Table of minimum direct gap, electron affinity and ionisation energy: films with (010) faces

Logged here are 6 films with (010) faces with their minimum direct gap, electron affinity and ionisation energy, computed at the PBE0@PBE level using GPAW. The crystal structures had been relaxed beforehand with PBEsol.

```
crystal,crystal structure,film,minimum direct gap (eV),electron affinity (eV),ionisation energy (eV)
SiGeO4(010),P2_1/c,8.7 Å,5.5,4.73,10.3
GaInN2(010),Pmc2_1,11.7 Å,2.1,4.15,6.2
AlGa2AsP2(010),Imm2,7.8 Å,3.1,3.61,6.1
Ga3InP4(010),Cm,7.8 Å,3.1,3.50,6.1
SiGe(010),Ama2,"22.2 Å, H-capped",1.9,3.29,5.2
Li4TaAlO6(010),Amm2,5.2 Å,6.0,0.93,6.8
```

The highest ionisation energy in the table belongs to SiGeO4(010) (10.3 eV), and the lowest to SiGe(010) (5.2 eV). By and large, the ionisation energy rises with the minimum direct gap. Crystals whose minimum direct gap is larger tend to have an ionisation energy that is higher. AlGa2AsP2(010) goes against this: its minimum direct gap is larger than that of GaInN2(010) (3.1 eV against 2.1 eV), yet its ionisation energy is lower (6.1 eV against 6.2 eV).